## Crystals of space group R-3: elastic constant C12, minimum optical phonon frequency and Debye temperature

Calculations with PET-OMat-S in UPET supplied the elastic constant C12, minimum optical phonon frequency and Debye temperature shown for the 11 crystals of space group R-3 in this table.

```
crystal     C12 (GPa)  min. optical phonon at Γ (cm⁻¹)  elastic Debye temperature (K)
CsAlC2O6        26.57                             64.4                          410.9
Cr2Te3          16.98                             77.4                          227.3
CaLi3MnAs3      30.03                             85.9                          296.4
RbAlC2O6        33.76                             86.6                          478.6
MgNi4S6         81.69                            109.3                          347.6
Mg3FeS8         50.45                            115.9                          493.9
KAlC2O6         34.44                            124.6                          549.6
FeNi3S8         68.85                            138.7                          506.5
Ti2AlFeO6      126.64                            143.7                          517.8
CaCrB2O6        93.82                            179.2                          596.7
FeNiC2O6        86.51                            191.5                          578.8
```

As a rule, though with exceptions, a crystal whose minimum optical phonon frequency is higher also has a higher elastic constant C12. Among the crystals that break the pattern are KAlC2O6 and MgNi4S6, where a higher minimum optical phonon frequency for KAlC2O6 (124.6 cm⁻¹ against 109.3 cm⁻¹) goes with a lower elastic constant C12 (34.44 GPa against 81.69 GPa). The highest minimum optical phonon frequency in the set belongs to FeNiC2O6 (191.5 cm⁻¹), and the lowest belongs to CsAlC2O6 (64.4 cm⁻¹). Going down the group, the minimum optical phonon frequency falls without interruption, as the series KAlC2O6 124.6 cm⁻¹, RbAlC2O6 86.6 cm⁻¹, CsAlC2O6 64.4 cm⁻¹ shows.